The table below lists the mean nearest-neighbour distance, density of states near the Fermi level and work function of 9 films with (100) faces, calculated with LDA in CP2K.

| crystal | crystal structure | film | mean nearest-neighbour distance (Å) | DOS within 0.2 eV of the Fermi level (states/eV per atom) | work function (eV) |
|---|---|---|---|---|---|
| VO2(100) | P4_2/mnm | 9.1 Å | 1.819 | 0.645 | 6.0 |
| Co2MoB4(100) | Immm | 6.0 Å | 1.889 | 0.479 | 5.5 |
| CoSbS(100) | Pmn2_1 | 9.1 Å | 2.222 | 0.723 | 4.9 |
| Ag3Sn(100) | Pmmn | 9.6 Å | 2.884 | 0.264 | 4.9 |
| CuAg2Sn(100) | Pmn2_1 | 6.9 Å | 2.756 | 0.333 | 4.9 |
| In2SbP(100) | – | 12 Å, P at the surface | 2.799 | 0.508 | 4.7 |
| InSb(100) | – | 12 Å, Sb at the surface | 3.002 | 0.366 | 4.6 |
| NiGe(100) | Pnma | 10.6 Å | 2.309 | 0.424 | 4.6 |
| ZrTiN(100) | Pmn2_1 | 6.4 Å | 2.014 | 1.006 | 3.3 |

The table suggests that the density of states near the Fermi level generally runs against the mean nearest-neighbour distance: crystals whose mean nearest-neighbour distance is larger mostly have a density of states near the Fermi level that is lower. CoSbS(100) is one case that doesn't fit. Its mean nearest-neighbour distance of 2.222 Å is larger than the 1.889 Å of Co2MoB4(100). Its density of states near the Fermi level of 0.723 states/eV per atom is higher than the 0.479 states/eV per atom of Co2MoB4(100).